# Computed lattice parameter a, maximum zone-centre phonon frequency without LO shift and minimum direct gap for crystals with the wurtzite structure

The table below holds the lattice parameter a, maximum zone-centre phonon frequency without LO shift and minimum direct gap of 10 crystals with the wurtzite structure. All values were calculated with vdW-DF-cx in SIESTA.

| crystal | a (Å) | max. phonon at Γ, no LO shift (cm⁻¹) | minimum direct gap (eV) |
|---|---|---|---|
| GaN | 3.2093 | 659.83 | 1.8 |
| LiF | 3.2103 | 508.21 | 7.4 |
| BP | 3.2142 | 813.91 | 2.7 |
| GaP | 3.8740 | 362.65 | 1.3 |
| LiCl | 3.9893 | 357.44 | 5.9 |
| ZnSe | 4.0376 | 219.37 | 1.4 |
| CdS | 4.1547 | 293.50 | 1.2 |
| LiBr | 4.2267 | 343.76 | 5.0 |
| SiSn | 4.2625 | 343.27 | 0.2 |
| LiI | 4.5818 | 303.28 | 4.5 |

A larger lattice parameter a mostly goes with a lower maximum zone-centre phonon frequency without LO shift. An exception is SiSn: its lattice parameter a is larger than that of ZnSe (4.2625 Å against 4.0376 Å), yet its maximum zone-centre phonon frequency without LO shift is higher (343.27 cm⁻¹ against 219.37 cm⁻¹). Of the crystals listed, LiI has the largest lattice parameter a, at 4.5818 Å, and GaN the smallest lattice parameter a, at 3.2093 Å.